## Calculated outward shift of the neighbours, maximum shift of a host atom and defect formation energy of point defects in crystals that contain germanium

The table gives calculated values for 9 point defects in crystals that contain germanium. It shows the outward shift of the neighbours, maximum shift of a host atom and defect formation energy. We used PBE in GPAW for all of them.

```json
[
  {"crystal": "GePb3C2", "crystal structure": "P3m1", "defect": "Pb vacancy (next to 3 C), cell of 23 atoms", "mean outward shift of neighbours (Å)": 0.115, "max. shift of a host atom (Å)": 0.52, "defect formation energy (eV)": 2.852},
  {"crystal": "Si7Ge3", "crystal structure": "Cm", "defect": "Ge-on-Si antisite (site 4 of 7), cell of 30 atoms", "mean outward shift of neighbours (Å)": 0.044, "max. shift of a host atom (Å)": 0.04, "defect formation energy (eV)": -0.016},
  {"crystal": "WMoSi3Ge", "crystal structure": "P2_1/m", "defect": "Si vacancy (next to 2 Ge, 2 Mo, 3 Si and 3 W), cell of 23 atoms", "mean outward shift of neighbours (Å)": -0.032, "max. shift of a host atom (Å)": 0.15, "defect formation energy (eV)": 2.397},
  {"crystal": "SiGe2", "crystal structure": "P3m1", "defect": "Si-on-Ge antisite (site 8 of 8), cell of 36 atoms", "mean outward shift of neighbours (Å)": -0.044, "max. shift of a host atom (Å)": 0.05, "defect formation energy (eV)": 0.015},
  {"crystal": "Si13Ge3", "crystal structure": "R3m", "defect": "Ge vacancy (site 3 of 3), cell of 31 atoms", "mean outward shift of neighbours (Å)": -0.132, "max. shift of a host atom (Å)": 0.49, "defect formation energy (eV)": 2.885},
  {"crystal": "Si7Ge", "crystal structure": "I-42m", "defect": "Si vacancy (site 3 of 3), cell of 31 atoms", "mean outward shift of neighbours (Å)": -0.140, "max. shift of a host atom (Å)": 0.16, "defect formation energy (eV)": 3.398},
  {"crystal": "GeSnSe4", "crystal structure": "–", "defect": "Sn vacancy, sheet, cell of 35 atoms", "mean outward shift of neighbours (Å)": -0.164, "max. shift of a host atom (Å)": 0.69, "defect formation energy (eV)": 3.534},
  {"crystal": "Si11Ge", "crystal structure": "C2", "defect": "Si vacancy (site 1 of 6), cell of 35 atoms", "mean outward shift of neighbours (Å)": -0.204, "max. shift of a host atom (Å)": 0.39, "defect formation energy (eV)": 3.473},
  {"crystal": "Si6Ge5C", "crystal structure": "Pmm2", "defect": "C-on-Si antisite (site 4 of 4), cell of 48 atoms", "mean outward shift of neighbours (Å)": -0.303, "max. shift of a host atom (Å)": 0.31, "defect formation energy (eV)": 1.879}
]
```

Of all the crystals, the Sn vacancy in GeSnSe4 has the largest maximum shift of a host atom (0.69 Å). The Ge-on-Si antisite in Si7Ge3 has the smallest maximum shift of a host atom (0.04 Å). In most cases, a higher defect formation energy goes with a larger maximum shift of a host atom. There may be exceptions. The Si vacancy in Si7Ge and the Pb vacancy in GePb3C2 go against this trend. The defect formation energy of the Si vacancy in Si7Ge is higher (3.398 eV against 2.852 eV). But its maximum shift of a host atom is smaller (0.16 Å against 0.52 Å). The Sn vacancy in GeSnSe4 and the Si vacancy in Si11Ge have almost the same defect formation energy, 3.534 eV and 3.473 eV. But their maximum shift of a host atom is clearly different: 0.69 Å for the Sn vacancy in GeSnSe4 and 0.39 Å for the Si vacancy in Si11Ge. Each defect is neutral. Its energy is for atoms taken from or given to the pure elements.